# Table of elastic constant C13 and longitudinal speed of sound for crystals of space group P-6

Listed here are 13 crystals of space group P-6 together with their elastic constant C13 and longitudinal speed of sound, as calculated in UPET 0.3.1 at the PET-OMat-S level.

| crystal | C13 (GPa) | longitudinal speed of sound (km/s) |
|---|---|---|
| Ti3Si3N8 | 111.64 | 8.878 |
| TaCrC2 | 186.19 | 6.515 |
| Zr2HfW3N6 | 150.25 | 6.369 |
| Pt6Si2Ge | 156.56 | 3.938 |
| ZrWN2 | 148.99 | 6.652 |
| Co6SiGe2 | 114.55 | 5.901 |
| ZrCrN2 | 101.56 | 7.111 |
| HfMoN2 | 154.74 | 6.476 |
| NbMoN2 | 191.86 | 7.441 |
| CaMgGeSe3 | 11.87 | 3.945 |
| ZrMoN2 | 153.19 | 7.575 |
| AlPd6BBi | 120.29 | 4.053 |
| NbVC2 | 140.87 | 7.585 |

Within this set, the elastic constant C13 and the longitudinal speed of sound vary largely independently of each other. Among the 3 crystals that contain germanium, the elastic constant C13 averages 94.33 GPa. Among the remaining crystals it averages 145.96 GPa. The elastic constant C13 is highest for NbMoN2, at 191.86 GPa, and lowest for CaMgGeSe3, at 11.87 GPa. Pt6Si2Ge and HfMoN2 have almost the same elastic constant C13 (156.56 GPa and 154.74 GPa) but clearly different values of longitudinal speed of sound (3.938 km/s and 6.476 km/s).